Calculations with LAK in VASP yield the minimum direct gap and volume per atom of 7 crystals of four elements, which the table collects. Only the mean atomic mass comes from the formula. It is not an outcome of the calculations.

\begin{tabular}{lrrrr}
\hline
crystal & structure & minimum direct gap (eV) & mean atomic mass (u) & volume per atom (Å³) \\
\hline
Sr2TaGaO6 & Fm-3m & 4.6 & 52.2 & 12.6 \\
Sr2ScNbO6 & I4/m & 3.6 & 40.9 & 13.4 \\
K2GePbO4 & C2 & 3.5 & 52.8 & 17.9 \\
Cs4CdPb3Br12 & Im-3m & 3.1 & 111.2 & 40.7 \\
Mg3ZnSe2S2 & P3m1 & 3.0 & 45.0 & 23.9 \\
YAgSO & I-4m2 & 2.1 & 61.2 & 19.0 \\
Zr2SiGeO8 & C2/m & 2.0 & 34.3 & 10.9 \\
\hline
\end{tabular}

In this table, the mean atomic mass and the minimum direct gap are not related in any clear way. For Sr2TaGaO6 and K2GePbO4, the mean atomic mass is almost the same (52.2 u and 52.8 u), while the minimum direct gap is 4.6 eV for the first and 3.5 eV for the second. The largest minimum direct gap in the table belongs to Sr2TaGaO6, the smallest minimum direct gap to Zr2SiGeO8.